This table covers 16 films that contain tellurium. It shows work function, band gap and surface energy. Each value is a PBEsol result from VASP 6.6.1.

| crystal | crystal structure | film | work function (eV) | band gap (eV) | surface energy (J/m²) |
|---|---|---|---|---|---|
| Ti5Te2Se2(110) | C2/m | 6.7 Å | 3.66 | 0.00 | 1.415 |
| ScTe(10-10) | NiAs type | 14.0 Å | 3.77 | 0.00 | 0.713 |
| Ag2Te(001) | P2_1/c | 11.4 Å | 4.19 | 0.00 | 0.495 |
| InPb4Te5(110) | I4/mmm | 12.8 Å | 4.21 | 0.00 | 0.220 |
| Sn2TeS(11-20) | R-3m | 6.4 Å | 4.33 | 0.00 | 0.511 |
| MnTe(11-20) | NiAs type | 8.3 Å | 4.46 | 0.00 | 0.619 |
| GeBiTe2(11-20) | R-3m | 6.2 Å | 4.51 | 0.00 | 0.455 |
| PdPtTe4(010) | P2_1/c | 10.2 Å | 4.55 | 0.00 | 0.438 |
| PtTe(10-10) | NiAs type | 18.3 Å | 4.71 | 0.00 | 0.519 |
| RhTe2(10-10) | CdI2 type | 10.2 Å | 4.75 | 0.00 | 0.831 |
| TiWTe8(100) | P422 | 12.9 Å | 4.78 | 0.00 | 0.232 |
| NiPtTe2(11-20) | R3m | 5.8 Å | 4.80 | 0.00 | 0.611 |
| Cr2Te3(11-20) | R-3 | 13.5 Å | 4.96 | 0.00 | 0.684 |
| CuTe(110) | rock salt | 3.8 Å | 5.04 | 0.00 | 0.645 |
| PtTeSe(010) | P2_1/m | 7.8 Å | 5.07 | 0.00 | 0.970 |
| CrAgTeSe(11-20) | R3m | 8.6 Å | 5.08 | 0.00 | 0.153 |

No clear link between work function and surface energy appears here. Group the crystals by whether they contain selenium. There are 3 that do, with a mean surface energy of 0.846 J/m². The others have a mean of 0.536 J/m².